Each of the 12 crystals with the rock-salt structure in the table has been treated with r2SCAN-L in VASP, and the lattice parameter a and density of states near the Fermi level given there are the results of these calculations.

```
crystal   a (Å)  DOS within 0.2 eV of the Fermi level (states/eV per atom)
YSb      6.1932                                                      0.117
ZnS      5.0772                                                      0.129
CdO      4.7405                                                      0.182
AlP      5.0345                                                      0.314
TaC      4.4750                                                      0.317
ZrN      4.5917                                                      0.342
GaSe     5.5035                                                      0.444
HgS      5.5659                                                      0.471
InTe     6.2608                                                      0.527
PdTe     5.5991                                                      0.619
TaGe     5.2480                                                      0.623
TaO      4.4895                                                      0.656
```

Within this set, TaO shows the highest density of states near the Fermi level and YSb the lowest. In this set, knowing the density of states near the Fermi level of a crystal says little about its lattice parameter a. Averaged over the 3 crystals that contain tantalum, the density of states near the Fermi level is 0.532 states/eV per atom, whereas the others average 0.349 states/eV per atom.